Crystals of three elements: calculated minimum direct gaps

Using CP2K with LDA, minimum direct gaps were calculated for 8 crystals of three elements. The table gives the results. Structures used here were first relaxed at the PBEsol level. Mean atomic masses come from the formulas, not from the calculations.

<table>
<tr><th>crystal</th><th>structure</th><th>mean atomic mass (u)</th><th>minimum direct gap (eV)</th></tr>
<tr><td>Na2TiO3</td><td>C2/c</td><td>24</td><td>3.38</td></tr>
<tr><td>Ge2SiN4</td><td>P2_1/m</td><td>33</td><td>3.15</td></tr>
<tr><td>SiBi12O20</td><td>I23</td><td>87</td><td>2.53</td></tr>
<tr><td>BiVO4</td><td>I4_1/a</td><td>54</td><td>2.08</td></tr>
<tr><td>AlGa3P4</td><td>Pmm2</td><td>45</td><td>1.52</td></tr>
<tr><td>Ga3AsP2</td><td>Cc</td><td>58</td><td>1.14</td></tr>
<tr><td>CsInTe3</td><td>P2_1/c</td><td>126</td><td>0.95</td></tr>
<tr><td>CdPb5Te6</td><td>C2/m</td><td>160</td><td>0.86</td></tr>
</table>

The minimum direct gap ranges from 0.86 eV for CdPb5Te6 to 3.38 eV for Na2TiO3. In general, the mean atomic mass falls as the minimum direct gap rises, with a few departures. Not every pair fits. SiBi12O20 has 2.53 eV for the minimum direct gap and AlGa3P4 has 1.52 eV, but the mean atomic mass of SiBi12O20 (87 u) is higher than that of AlGa3P4 (45 u). Averaged over the 3 crystals that contain oxygen, the minimum direct gap is 2.66 eV, against 1.52 eV for the rest.